### Table of mean nearest-neighbour distance, formation energy and density for crystals that contain iridium

For 15 crystals that contain iridium the mean nearest-neighbour distance, formation energy and density were computed with AM05, using VASP 6.6.1, and the results are listed below. The mean atomic mass column comes from the chemical formula alone, not from the calculations. One caveat: whether all of these crystals can be made is not something this kind of calculation answers, and some exist only on paper.

```json
[
  {"crystal": "IrW (Pmma)", "mean nearest-neighbour distance (Å)": 2.70, "mean atomic mass (u)": 188, "formation energy (eV/atom)": -0.31, "density (g/cm³)": 21.46},
  {"crystal": "RhIrW2 (Pmma)", "mean nearest-neighbour distance (Å)": 2.69, "mean atomic mass (u)": 166, "formation energy (eV/atom)": -0.25, "density (g/cm³)": 19.10},
  {"crystal": "FeIr2Sn3 (Cmmm)", "mean nearest-neighbour distance (Å)": 2.67, "mean atomic mass (u)": 133, "formation energy (eV/atom)": -0.14, "density (g/cm³)": 11.77},
  {"crystal": "Sc3Al3Ga2Ir (P-62m)", "mean nearest-neighbour distance (Å)": 2.65, "mean atomic mass (u)": 61, "formation energy (eV/atom)": -0.79, "density (g/cm³)": 5.85},
  {"crystal": "TiIrRuGe (P4mm)", "mean nearest-neighbour distance (Å)": 2.62, "mean atomic mass (u)": 103, "formation energy (eV/atom)": -0.51, "density (g/cm³)": 12.18},
  {"crystal": "TiAlCuIr (F-43m)", "mean nearest-neighbour distance (Å)": 2.61, "mean atomic mass (u)": 83, "formation energy (eV/atom)": -0.64, "density (g/cm³)": 10.00},
  {"crystal": "VIrRuGe (P4mm)", "mean nearest-neighbour distance (Å)": 2.58, "mean atomic mass (u)": 104, "formation energy (eV/atom)": -0.27, "density (g/cm³)": 12.83},
  {"crystal": "RhIrW6 (Pm-3)", "mean nearest-neighbour distance (Å)": 2.54, "mean atomic mass (u)": 175, "formation energy (eV/atom)": 0.00, "density (g/cm³)": 19.29},
  {"crystal": "RhIrMo6 (Pm-3)", "mean nearest-neighbour distance (Å)": 2.53, "mean atomic mass (u)": 109, "formation energy (eV/atom)": -0.06, "density (g/cm³)": 12.12},
  {"crystal": "IrRuSiGe (P4mm)", "mean nearest-neighbour distance (Å)": 2.53, "mean atomic mass (u)": 99, "formation energy (eV/atom)": -0.40, "density (g/cm³)": 12.30},
  {"crystal": "CaIrSi3 (I4mm)", "mean nearest-neighbour distance (Å)": 2.49, "mean atomic mass (u)": 63, "formation energy (eV/atom)": -0.68, "density (g/cm³)": 6.17},
  {"crystal": "IrRuSi4 (P4/mmm)", "mean nearest-neighbour distance (Å)": 2.44, "mean atomic mass (u)": 68, "formation energy (eV/atom)": -0.44, "density (g/cm³)": 7.50},
  {"crystal": "ScIrSi3 (I4mm)", "mean nearest-neighbour distance (Å)": 2.43, "mean atomic mass (u)": 64, "formation energy (eV/atom)": -0.70, "density (g/cm³)": 6.68},
  {"crystal": "Al4Ni3Cu2Ir (P3m1)", "mean nearest-neighbour distance (Å)": 2.39, "mean atomic mass (u)": 60, "formation energy (eV/atom)": -0.36, "density (g/cm³)": 7.41},
  {"crystal": "NiPtIr2Si4 (Pm)", "mean nearest-neighbour distance (Å)": 2.37, "mean atomic mass (u)": 94, "formation energy (eV/atom)": -0.74, "density (g/cm³)": 11.34}
]
```

If you compare mean atomic masses and formation energies, the crystals with the higher mean atomic masses mostly also have the higher formation energies. NiPtIr2Si4 and Al4Ni3Cu2Ir are a case where the trend breaks. Although NiPtIr2Si4 has the higher mean atomic mass, at 94 u versus 60 u, its formation energy is lower, at -0.74 eV/atom versus -0.36 eV/atom. At the top end of the formation energy column sits RhIrW6 with 0.00 eV/atom. At the bottom end sits Sc3Al3Ga2Ir with -0.79 eV/atom. If you take only the 3 crystals that contain rhodium, their mean formation energy is -0.10 eV/atom. For the others it is -0.50 eV/atom.